### Elemental crystals, mean nearest-neighbour distance and density

I calculated the mean nearest-neighbour distance and density of 14 elemental crystals with SevenNet-0, using SevenNet, and collected the results in the table below.

| crystal | structure | mean nearest-neighbour distance (Å) | density (g/cm³) |
|---|---|---|---|
| Pt | bcc | 2.7347 | 20.58 |
| Ru | bcc | 2.6149 | 12.19 |
| Rh | P6_3/mmc | 2.7206 | 11.98 |
| Pd | bcc | 2.7235 | 11.36 |
| Ni | bcc | 2.4164 | 8.97 |
| Co | Fd-3m | 2.4281 | 8.58 |
| Cr | bcc | 2.4720 | 7.42 |
| In | hcp | 3.3170 | 6.89 |
| In | R-3m | 3.3170 | 6.89 |
| Sn | P6/mmm | 3.0494 | 6.85 |
| Sb | P4/mmm | 3.1068 | 6.74 |
| La | bcc | 3.6320 | 6.25 |
| Ge | I4/mmm | 2.4939 | 4.79 |
| Si | I4_1/amd | 2.4987 | 3.04 |

The mean nearest-neighbour distance is largest for La, at 3.6320 Å, and smallest for Ni, at 2.4164 Å. The density and the mean nearest-neighbour distance appear unrelated in this set of crystals.